Ionisation energy, surface energy and band gap of films that contain magnesium

Here are 9 films that contain magnesium. The columns show ionisation energy, surface energy and band gap. These are calculated values. The method is r2SCAN, and the program is VASP 6.6.1.

| crystal | crystal structure | film | ionisation energy (eV) | surface energy (J/m²) | band gap (eV) |
|---|---|---|---|---|---|
| MgZn4O5(100) | C2/m | 4.3 Å | 5.1 | 2.21 | 0.18 |
| MgZnSe2(10-10) | R-3m | 6.6 Å | 5.0 | 0.47 | 0.58 |
| MgS2(11-20) | R-3m | 15.9 Å | 5.3 | 0.68 | 1.42 |
| Mg2PCl(11-20) | P-6m2 | 11.2 Å | 5.1 | 0.34 | 2.02 |
| MgCdS2(11-20) | R3m | 6.1 Å | 6.3 | 0.59 | 2.85 |
| Mg2Hg2SeS3(11-20) | R3m | 4.2 Å | 6.3 | 0.28 | 2.85 |
| Mg4Se3S(11-20) | P-6m2 | 8.9 Å | 5.7 | 0.49 | 2.90 |
| Mg2Zn2SeS3(11-20) | P3m1 | 3.9 Å | 6.5 | 0.46 | 3.61 |
| MgTiO3(0001) | R-3 | 9.2 Å | 6.0 | 1.22 | 4.13 |

Mg2Zn2SeS3(11-20) has the highest ionisation energy in the table, at 6.5 eV. MgZnSe2(10-10) has the lowest, at 5.0 eV. Compare the band gap with the ionisation energy. Crystals with a larger band gap mostly have a higher ionisation energy too. This is a tendency, not a rule. Not every pair fits. Mg4Se3S(11-20) has the larger band gap, 2.90 eV compared with 2.85 eV for MgCdS2(11-20). Its ionisation energy, 5.7 eV, is lower than the 6.3 eV of MgCdS2(11-20).